Here we turn to 9 point defects in crystals that contain oxygen, whose maximum gap near the Fermi level and maximum atomic spin moment were calculated with HSE06@PBE. All calculations were made in GPAW 26.7.0, and the table below sets out the results. The geometry of each crystal comes from an earlier relaxation with PBEsol, which is a different method from the one used here.

| crystal | crystal structure | defect | max. gap near the Fermi level (eV) | max. spin moment of an atom (μB) |
|---|---|---|---|---|
| Li2TaNbO6 | R3 | W-doped, cell of 40 atoms | 4.2 | 0.58 |
| NaLiNb2O6 | R3 | 8.33% F | 3.8 | 0.35 |
| LaLuTa2O8 | C2 | Ta interstitial, cell of 25 atoms | 3.5 | 0.33 |
| Zr3HfO8 | Amm2 | Zr vacancy (site 2 of 2), cell of 23 atoms | 3.3 | 0.42 |
| YNbO4 | C2/c | 6.25% N | 2.7 | 0.25 |
| SnO2 | rutile | N-doped, +2% biaxial strain in the (001) plane, cell of 24 atoms | 2.7 | 0.31 |
| Na3BiO4 | Cmmm | 6.25% N, −0.8% biaxial strain in the (001) plane | 2.0 | 0.28 |
| HfWO5 | Pmc2_1 | 10% P | 2.0 | 0.32 |
| CsAgO | I4/mmm | 25% Pb | 1.8 | 0.13 |

The largest maximum atomic spin moment in the table belongs to W-doped Li2TaNbO6 (0.58 μB), the smallest to CsAgO with 25% Pb (0.13 μB). The maximum atomic spin moment tends to follow the maximum gap near the Fermi level. Crystals whose maximum gap near the Fermi level is larger mostly show a larger maximum atomic spin moment, though not in every case. The tendency does not hold for YNbO4 with 6.25% N and HfWO5 with 10% P. Here the crystal with the larger maximum gap near the Fermi level, YNbO4 with 6.25% N (2.7 eV against 2.0 eV), has the smaller maximum atomic spin moment: 0.25 μB against 0.32 μB.